Below are the work function and density of states near the Fermi level for 13 films that contain tantalum. I computed every value with LDA in SIESTA. Before these runs, the structures were relaxed with PBEsol.

\begin{tabular}{lrrrr}
\hline
crystal & crystal structure & film & work function (eV) & DOS within 0.2 eV of the Fermi level (states/eV per atom) \\
\hline
HfTa3(010) & Cmmm & 11.8 Å & 4.049 & 1.436 \\
Ti2TaBi(110) & – & 12 Å, Bi at the surface & 4.078 & 0.871 \\
Ta2N(110) & I4\_1/amd & 4.6 Å & 3.626 & 0.853 \\
TaSi2(0001) & – & 9 Å, Si at the surface & 4.265 & 0.774 \\
TiTaAl3Co(010) & Amm2 & 7.5 Å & 3.866 & 0.755 \\
TaNbN(100) & P4/nmm & 7.8 Å & 3.431 & 0.752 \\
ZrTaC2(11-20) & R-3m & 4.8 Å & 3.708 & 0.514 \\
Ta2NbP3(10-10) & – & 10 Å, Ta at the surface & 4.125 & 0.491 \\
TaNbAl6(010) & C2/m & 9.6 Å & 4.292 & 0.446 \\
HfTaN2(11-20) & P-6m2 & 6.0 Å & 3.816 & 0.438 \\
TaC(110) & rock salt & 6.3 Å & 4.227 & 0.404 \\
Ta5NbN6(10-10) & P-62m & 13.5 Å & 4.709 & 0.398 \\
TaNbC2(110) & P4/mmm & 4.4 Å & 3.483 & 0.365 \\
\hline
\end{tabular}

Sorting by the density of states near the Fermi level does not bring the work function into any recognisable order. Averaged over the 3 crystals that contain carbon, the density of states near the Fermi level is 0.428 states/eV per atom. For the rest it is 0.721 states/eV per atom. The density of states near the Fermi level runs from 0.365 states/eV per atom for TaNbC2(110) up to 1.436 states/eV per atom for HfTa3(010).